# Table of distance to the site's neighbours and change in volume per atom for point defects in crystals that contain sulfur

We ran WC calculations in SIESTA for 9 point defects in crystals that contain sulfur, and the table gives their distance to the site's neighbours and change in volume per atom.

```json
[
  {"crystal": "Zn3HgTe2S2", "crystal structure": "Cm", "defect": "12.5% Br", "mean distance to neighbours (Å)": 2.744, "change in volume (%)": -0.1},
  {"crystal": "Hf4S7O", "crystal structure": "P1", "defect": "7.14% Cl", "mean distance to neighbours (Å)": 2.637, "change in volume (%)": -0.1},
  {"crystal": "CdHg4S5", "crystal structure": "Imm2", "defect": "10% As", "mean distance to neighbours (Å)": 2.575, "change in volume (%)": 0.7},
  {"crystal": "Cd5Te4S", "crystal structure": "R3m", "defect": "As-doped, cell of 30 atoms", "mean distance to neighbours (Å)": 2.570, "change in volume (%)": -1.6},
  {"crystal": "ZnHgS2", "crystal structure": "P6_3mc", "defect": "Au-doped, cell of 32 atoms", "mean distance to neighbours (Å)": 2.452, "change in volume (%)": -1.2},
  {"crystal": "TaPbS2", "crystal structure": "P6_3/mmc", "defect": "6.25% O", "mean distance to neighbours (Å)": 2.095, "change in volume (%)": -1.2},
  {"crystal": "LiLaSO", "crystal structure": "P4/nmm", "defect": "12.5% Hf", "mean distance to neighbours (Å)": 2.052, "change in volume (%)": -2.1},
  {"crystal": "CaHgSO", "crystal structure": "P6_3mc", "defect": "Sc-doped, +1.6% biaxial strain in the (0001) plane, cell of 32 atoms", "mean distance to neighbours (Å)": 2.038, "change in volume (%)": -0.3},
  {"crystal": "NaH3SO5", "crystal structure": "Cc", "defect": "5% N", "mean distance to neighbours (Å)": 1.061, "change in volume (%)": 0.7}
]
```

The changes in volume per atom do not follow the distances to the site's neighbours in any recognisable pattern. A close match in distance to the site's neighbours does not mean a close change in volume per atom: LiLaSO with 12.5% Hf (2.052 Å, -2.1 %) and Sc-doped CaHgSO (2.038 Å, -0.3 %) show this.